This table holds the mean nearest-neighbour distance and surface energy that I calculated for 8 films with (11-20) faces that contain nickel. The calculations were done with MACE-MPA-0 in MACE 0.3.16.

\begin{tabular}{lrrrr}
\hline
crystal & crystal structure & film & mean nearest-neighbour distance (Å) & surface energy (J/m²) \\
\hline
CoNiPd(11-20) & P3m1 & 3.9 Å & 2.41 & 1.85 \\
InNiAg(11-20) & P3m1 & 6.6 Å & 2.69 & 0.78 \\
InNiAuSn(11-20) & P3m1 & 6.3 Å & 2.61 & 0.77 \\
NiBi(11-20) & NiAs type & 10.3 Å & 2.65 & 0.80 \\
Al2Ni3Cu3(11-20) & R-3m & 8.1 Å & 2.44 & 1.68 \\
Fe5Ni(11-20) & R-3m & 7.8 Å & 2.33 & 0.63 \\
Al3NiCu(11-20) & P3m1 & 8.1 Å & 2.43 & 1.34 \\
Al4NiHg(11-20) & R-3m & 8.3 Å & 2.45 & 1.00 \\
\hline
\end{tabular}

No clear connection between the surface energy and the mean nearest-neighbour distance shows up in these results. Of all the crystals, InNiAg(11-20) has the largest mean nearest-neighbour distance, at 2.69 Å, and Fe5Ni(11-20) has the smallest, at 2.33 Å.